Elastic constant C44, linear thermal expansion coefficient at 300 K, Poisson's ratio and Young's modulus computed for crystals of space group Pa-3

9 crystals of space group Pa-3 were calculated with PET-OMAD-S in UPET. The table gives their elastic constant C44, linear thermal expansion coefficient at 300 K, Poisson's ratio and Young's modulus.

| crystal | C44 (GPa) | linear thermal expansion at 300 K (×10⁻⁶/K) | Poisson's ratio | Young's modulus (GPa) |
|---|---|---|---|---|
| OsTe2 | 72.9 | 6.21 | 0.244 | 203.2 |
| FeTe2 | 71.4 | 7.99 | 0.211 | 189.1 |
| PtP2 | 77.5 | 5.43 | 0.258 | 248.6 |
| CuS2 | 41.0 | 13.99 | 0.354 | 80.9 |
| OsS2 | 101.4 | 6.26 | 0.237 | 311.7 |
| RhSe2 | 44.2 | 10.15 | 0.326 | 130.7 |
| RuSe2 | 86.1 | 8.34 | 0.216 | 245.4 |
| PtBi2 | 26.9 | 10.38 | 0.359 | 74.5 |
| SiO2 | 212.1 | 5.06 | 0.226 | 543.5 |

PtBi2 has the highest Poisson's ratio in the table, 0.359, and FeTe2 the lowest, 0.211. A higher Poisson's ratio tends to go with a lower elastic constant C44 in this set. OsS2 and FeTe2 go against this: OsS2 has the higher Poisson's ratio (0.237 against 0.211), yet its elastic constant C44 is higher, 101.4 GPa against 71.4 GPa.